The formation energy, bulk modulus, density and volume per atom of crystals that contain titanium

For 9 crystals that contain titanium, the formation energy, bulk modulus, density and volume per atom were calculated with PET-OMat-S, using UPET 0.3.1. The table collects the results.

\begin{tabular}{lrrrr}
\hline
crystal & formation energy (eV/atom) & bulk modulus (GPa) & density (g/cm³) & volume per atom (Å³) \\
\hline
TiTa2Mo3 (P4/mmm) & -0.13 & 198 & 11.678 & 16.53 \\
Ti6TaNbSi8 (Fmmm) & -0.47 & 139 & 5.418 & 15.05 \\
TiTaCu2 (Pmmm) & 0.04 & 140 & 10.060 & 14.69 \\
Ti2Ni2PtSi (P2\_1/m) & -0.69 & 170 & 8.604 & 14.03 \\
TiTa3Co8 (P3m1) & -0.25 & 203 & 11.737 & 12.52 \\
TiWN (P3m1) & -0.81 & 237 & 11.095 & 12.26 \\
TiSi3C4 (P3m1) & -0.17 & 189 & 3.342 & 11.19 \\
Ti3Nb2WN6 (Cmmm) & -1.15 & 275 & 8.046 & 10.27 \\
TiCrN2 (Fd-3m) & -1.10 & 226 & 5.805 & 9.15 \\
\hline
\end{tabular}

- Of all entries, Ti3Nb2WN6 shows the highest bulk modulus and Ti6TaNbSi8 the lowest bulk modulus.
- As a rule, though not without exceptions, a higher bulk modulus goes with a smaller volume per atom in this table.
- Compare TiTa2Mo3 with TiTaCu2: a higher bulk modulus for TiTa2Mo3 (198 GPa against 140 GPa) comes with a larger volume per atom (16.53 Å³ against 14.69 Å³).